Here we look at 9 films with (010) faces. For each one, the ionisation energy and band gap were computed with HSEsol, using VASP, and the results are collected in the table. Before these calculations, the crystal structures had been relaxed with a different method, r2SCAN.

| crystal | crystal structure | film | ionisation energy (eV) | band gap (eV) |
|---|---|---|---|---|
| ZrTiO4(010) | P2_1/m | 7.7 Å | 8.5 | 5.4 |
| TiGeO4(010) | Cmmm | 13.0 Å | 8.9 | 2.8 |
| Li2TiO3(010) | C2/c | 12.8 Å | 7.4 | 3.4 |
| MgV2O6(010) | C2/m | 6.9 Å | 8.8 | 4.3 |
| GaIn2AsP2(010) | Cc | 18.5 Å | 5.6 | 1.6 |
| B3SbAs2(010) | Imm2 | 15.7 Å | 5.2 | 0.6 |
| BaAg2SnS4(010) | I222 | 10.7 Å | 6.1 | 2.2 |
| Cd2Pb3Se5(010) | C2/m | 9.0 Å | 5.2 | 1.6 |
| ZnHg2Te3(010) | Imm2 | 6.9 Å | 5.5 | 1.7 |

Of all the crystals listed, ZrTiO4(010) has the largest band gap and B3SbAs2(010) the smallest band gap, with 5.4 eV and 0.6 eV. As a rough rule, crystals with a larger band gap also tend to have a higher ionisation energy. Not every pair follows this rule. ZrTiO4(010) has a larger band gap than TiGeO4(010) (5.4 eV against 2.8 eV), yet its ionisation energy is lower: 8.5 eV against 8.9 eV. Averaged over the 4 crystals that contain oxygen, the band gap is 4.0 eV, compared with 1.5 eV for the remaining crystals.